# Crystals that contain silicon: formation energies

The table lists formation energies for 10 crystals that contain silicon, calculated with RPA@r2SCAN in VASP. Structures: relaxed with r2SCAN prior to these calculations. Mean atomic masses are taken from the formulas, not from the calculations.

```
crystal     structure  mean atomic mass (u)  formation energy (eV/atom)
CuSiPS            R3m                 38.67                       -0.45
SiC         NiAs type                 20.05                        0.52
SiGe      zinc blende                 50.36                        0.00
SiC           WC type                 20.05                        1.13
LiIr2Si       Heusler                104.87                       -0.66
AlCo2Si2        P-3m1                 40.20                       -0.38
SiC          wurtzite                 20.05                       -0.34
TiSiC2          P-4m2                 24.99                       -0.06
RuSi        CsCl type                 64.58                       -0.58
SiCN2          Pmn2_1                 17.03                        0.02
```

The formation energy of SiC (WC type), 1.13 eV/atom, is the highest in the table. That of LiIr2Si, -0.66 eV/atom, is the lowest. Mean atomic mass and formation energy tend to move in opposite directions: where mean atomic mass is higher, formation energy is mostly lower. Compare SiGe and CuSiPS: mean atomic mass 50.36 u against 38.67 u, formation energy 0.00 eV/atom against -0.45 eV/atom. Here the higher mean atomic mass comes with a formation energy that is higher. The mean formation energy is 0.25 eV/atom among the 5 crystals that contain carbon and -0.41 eV/atom among the others.